Data brief on crystals of space group Pmn2_1 that contain boron: lattice parameter a and lattice parameter b

The table lists 8 crystals of space group Pmn2_1 that contain boron with their lattice parameter a and lattice parameter b. I calculated all values with PET-OMAD-S in UPET.

| crystal | a (Å) | b (Å) |
|---|---|---|
| HfVB2 | 3.089 | 6.0596 |
| HfNbB2 | 3.176 | 6.2972 |
| ScVB2 | 3.049 | 6.2112 |
| ScTaB2 | 3.128 | 6.4031 |
| B2PN | 2.837 | 5.1194 |
| HfTiB2 | 3.122 | 6.2611 |
| B2AsN | 2.943 | 5.2809 |
| FeNiB2 | 3.047 | 5.1764 |

The largest lattice parameter b in the table belongs to ScTaB2, at 6.4031 Å, and the smallest to B2PN, at 5.1194 Å. The lattice parameter a and the lattice parameter b tend to rise together in this table. HfVB2 and ScVB2 do not fit the tendency. With 3.089 Å against 3.049 Å, HfVB2 has the larger lattice parameter a, while its lattice parameter b of 6.0596 Å is smaller than the 6.2112 Å of ScVB2. The 3 crystals that contain hafnium have a mean lattice parameter b of 6.2060 Å. The others average 5.6382 Å.